Calculations with r2SCAN in VASP gave densities of states near the Fermi level for 11 crystals that contain rhenium. The results are listed below. The crystal structures were relaxed beforehand with PBE, a different method. The mean atomic mass follows directly from the formula. It was not calculated.

| crystal | DOS within 0.2 eV of the Fermi level (states/eV per atom) | mean atomic mass (u) |
|---|---|---|
| Fe3Re (P6_3/mmc) | 0.867 | 88 |
| ReMo (Cmm2) | 0.842 | 141 |
| ReMo (R-3m) | 0.838 | 141 |
| ScRe5Sn2C2 (I4/mmm) | 0.774 | 124 |
| Re3B (Cmcm) | 0.547 | 142 |
| TiTaRe2 (Heusler) | 0.507 | 150 |
| TaNbRe2 (P2/m) | 0.502 | 162 |
| PdIrRe6 (P-6m2) | 0.488 | 177 |
| CoRe2Si (F-43m) | 0.405 | 115 |
| TiRe2Mo (Heusler) | 0.318 | 129 |
| NbReSi4 (C2/m) | 0.161 | 65 |

Here the density of states near the Fermi level says little about the mean atomic mass. No clear trend is seen. The density of states near the Fermi level is highest for Fe3Re (0.867 states/eV per atom) and lowest for NbReSi4 (0.161 states/eV per atom).